**Point defects in crystals that contain tungsten: distance to the site's neighbours and change in volume per atom**

Calculations with rev-vdW-DF2 in VASP provide the distance to the site's neighbours and change in volume per atom of 16 point defects in crystals that contain tungsten, which are given in the table below.

```
crystal	crystal structure	defect	mean distance to neighbours (Å)	change in volume (%)
Nb2WMoS8	Pmm2	12.5% Bi	2.70	1.931
WTeSe	Pnnm	As-doped, cell of 24 atoms	2.57	-1.847
W3MoSe7S	P3m1	11.1% Bi	2.78	3.594
W3MoSe4S4	Pmm2	Sb-doped, cell of 24 atoms	2.79	1.609
NbWMo2S8	Pmm2	Sb-doped, cell of 24 atoms	2.59	4.425
WMo3Se8	Pmm2	Nb-doped, cell of 24 atoms	2.57	0.247
NbWTeSe3	P3m1	As-doped, −1% biaxial strain in the (0001) plane, cell of 24 atoms	2.54	-0.950
TaWS4	P-3m1	4.17% As	2.64	0.484
TaWSeS3	P3m1	16.7% Sb	3.00	3.035
TiWTe4	P-6m2	As-doped, cell of 24 atoms	2.56	-1.344
NbW2SnS8	P-6m2	P-doped, cell of 36 atoms	2.46	0.113
NbW3SeS7	P3m1	Br-doped, cell of 48 atoms	2.65	0.115
NbWTe4	P-6m2	Al-doped, cell of 24 atoms	2.85	1.336
W2TeSe2S	P3m1	25% Br	2.73	1.186
CrWSe4	P-6m2	Br-doped, cell of 24 atoms	2.61	-0.643
W2Se3S	P3m1	25% Fe	2.40	-1.829
```

As the distance to the site's neighbours increases, the change in volume per atom mostly increases too. Not every pair follows this pattern. For Al-doped NbWTe4 the distance to the site's neighbours is 2.85 Å and for Sb-doped NbWMo2S8 it is 2.59 Å, so Al-doped NbWTe4 has the larger distance to the site's neighbours, yet the change in volume per atom of Al-doped NbWTe4, 1.336 %, is smaller than the 4.425 % of Sb-doped NbWMo2S8. Of the crystals listed, TaWSeS3 with 16.7% Sb has the largest distance to the site's neighbours, 3.00 Å, and W2Se3S with 25% Fe the smallest, 2.40 Å.